**The electron affinity, minimum direct gap and ionisation energy of films that contain tellurium**

Here are 11 films that contain tellurium, each with its electron affinity, minimum direct gap and ionisation energy. None of these numbers is measured. They come from HSE06 calculations that I ran in VASP. The geometries were relaxed beforehand, using PBEsol.

| crystal | crystal structure | film | electron affinity (eV) | minimum direct gap (eV) | ionisation energy (eV) |
|---|---|---|---|---|---|
| SnPbTe2(11-20) | R-3m | 9.0 Å | 3.770 | 1.1 | 4.83 |
| Ag2Te(001) | P2_1/c | 3.8 Å | 3.469 | 0.5 | 3.95 |
| InTe(010) | C2/m | 4.4 Å | 4.136 | 1.5 | 5.43 |
| Sn2TeS(11-20) | R-3m | 4.3 Å | 3.503 | 1.9 | 5.13 |
| Pb2TeS(11-20) | R-3m | 8.7 Å | 3.394 | 1.7 | 5.04 |
| HgTe(110) | zinc blende | 9.2 Å | 4.041 | 1.2 | 5.29 |
| MgHg2Te2S(100) | Imm2 | 4.5 Å | 3.876 | 1.8 | 5.72 |
| LaTeF(100) | P4/nmm | 4.3 Å | 2.986 | 3.1 | 5.89 |
| YAgTe2(100) | P-42_1m | 17.3 Å | 4.351 | 1.3 | 5.68 |
| In2TeS(100) | Pmn2_1 | 4.2 Å | 4.088 | 1.8 | 5.68 |
| Mg5TeS4(100) | I-4m2 | 6.2 Å | 2.847 | 2.7 | 5.53 |

I see a general tendency for the ionisation energy to be higher when the minimum direct gap is larger. It is a tendency, not a law. The tendency does not hold for Sn2TeS(11-20) compared with YAgTe2(100). Although the minimum direct gap of Sn2TeS(11-20) is larger (1.9 eV against 1.3 eV), its ionisation energy, 5.13 eV, is lower than the 5.68 eV of YAgTe2(100).